# Elastic constant C11, shear modulus and formation energy of crystals of space group P3m1

For 14 crystals of space group P3m1, we collect here the elastic constant C11, shear modulus and formation energy as obtained from PBEsol calculations carried out in VASP 6.6.1.

| crystal | C11 (GPa) | shear modulus (GPa) | formation energy (eV/atom) |
|---|---|---|---|
| ZrWC | 398.2 | 68.5 | -0.3859 |
| Hg3SeS2 | 82.3 | 15.1 | -0.1759 |
| AlGaBP3 | 174.0 | 60.1 | -0.2321 |
| MgCdSe2 | 70.8 | 14.5 | -0.8861 |
| Cd2HgS3 | 90.4 | 17.0 | -0.4703 |
| Al2GaSb2P | 109.6 | 33.2 | -0.1968 |
| Ga2CO | 240.1 | 60.6 | -0.4955 |
| Al2InN3 | 306.9 | 85.2 | -0.9061 |
| Pt2Te2SeS | 181.8 | 42.0 | -0.3872 |
| Al2GaPN2 | 202.7 | 57.7 | -0.6319 |
| Zn3HgTe2Se2 | 76.4 | 19.9 | -0.3862 |
| Ga3InAsP3 | 135.7 | 43.0 | -0.2976 |
| Co2NiMo2Si4 | 268.9 | 56.9 | -0.2540 |
| Mg3Zn2CdS6 | 93.8 | 20.9 | -1.0616 |

A higher elastic constant C11 generally goes along with a higher shear modulus in this set. Among the departures from this tendency is Co2NiMo2Si4. Its elastic constant C11 of 268.9 GPa exceeds the 174.0 GPa of AlGaBP3, whereas its shear modulus (56.9 GPa) is lower than the 60.1 GPa found for AlGaBP3. The mean elastic constant C11 is 83.0 GPa among the 3 crystals that contain mercury and 198.4 GPa among the remaining ones. The highest elastic constant C11 in the table belongs to ZrWC (398.2 GPa), and the lowest to MgCdSe2 (70.8 GPa).